## Crystals of space group Cm: net spin moment per atom and band gap on the k-point mesh

VASP was used with r2SCAN to calculate net spin moment per atom and band gap on the k-point mesh. The calculations cover 9 crystals of space group Cm. The table below gives the results. Structure relaxation was done in a separate step with PBE+U. Zero stands for any gap under 0.1 eV. Mean atomic masses are taken from the chemical formulas. They are not outputs of the calculations.

<table>
<tr><th>crystal</th><th>net moment per atom (μB)</th><th>mean atomic mass (u)</th><th>gap on the k-point mesh (eV)</th></tr>
<tr><td>Cs5RbFe2O5</td><td>0.00</td><td>72</td><td>1.66</td></tr>
<tr><td>Cs2V2Al2O7</td><td>0.00</td><td>41</td><td>1.06</td></tr>
<tr><td>BaNa2Fe4F12</td><td>0.00</td><td>33</td><td>1.05</td></tr>
<tr><td>Na7Ni5AgO10</td><td>0.17</td><td>31</td><td>0.00</td></tr>
<tr><td>RbK2Cr8O17</td><td>0.61</td><td>30</td><td>0.00</td></tr>
<tr><td>K2Na6Mn5O10</td><td>0.74</td><td>28</td><td>0.15</td></tr>
<tr><td>Cr6Cu2B4O17</td><td>0.00</td><td>26</td><td>0.46</td></tr>
<tr><td>LiV6O15</td><td>0.04</td><td>25</td><td>0.00</td></tr>
<tr><td>Li4Ti5Ni3O16</td><td>0.14</td><td>25</td><td>0.26</td></tr>
</table>

The band gap on the k-point mesh and the net spin moment per atom mostly move in opposite directions. Where the band gap on the k-point mesh is larger, the net spin moment per atom is usually smaller. K2Na6Mn5O10 and Na7Ni5AgO10 are an example of an exception. Although the band gap on the k-point mesh of K2Na6Mn5O10 is larger, at 0.15 eV against 0.00 eV, its net spin moment per atom is larger, at 0.74 μB against 0.17 μB.